Here are 15 films that contain copper with their surface energy and electron affinity. The values were calculated with HSE06, using the unnamed plane-wave code.

```
crystal,crystal structure,film,surface energy (J/m²),electron affinity (eV)
Mg2InCuS4(100),I-42m,8.4 Å,1.147,3.46
SrCu2SiS4(100),I-42m,9.2 Å,0.356,3.19
Nb2Cu3O8(001),P-1,17.3 Å,0.840,5.66
CuScO2(11-20),R-3m,9.6 Å,1.084,1.44
CuGe2As3(010),Cc,11.9 Å,0.670,4.66
CuBSe2(110),I-42d,5.6 Å,0.266,4.11
In2CuAgTe2Se2(100),C2,15.2 Å,0.526,4.08
Al2CuAgTe4(100),I-42m,12.1 Å,0.732,4.26
Ba2Cu2O3(100),C2/m,6.5 Å,0.511,1.28
CuWO4(001),P2/c,7.5 Å,0.798,6.11
CaCu2S2(11-20),P-3m1,11.5 Å,0.608,2.37
Sr2ZnCu2S2O2(100),I4/mmm,6.0 Å,0.832,2.85
AlCu2BS4(100),I-4,7.6 Å,1.112,4.08
Ba2CuP2O8(001),C2/m,19.8 Å,0.328,3.08
HfCu2Se3(110),C2/m,3.7 Å,0.318,4.11
```

I could not find any clear connection between the electron affinity and the surface energy in these crystals. Of the crystals in the table, CuWO4(001) has the largest electron affinity (6.11 eV) and Ba2Cu2O3(100) the smallest electron affinity (1.28 eV).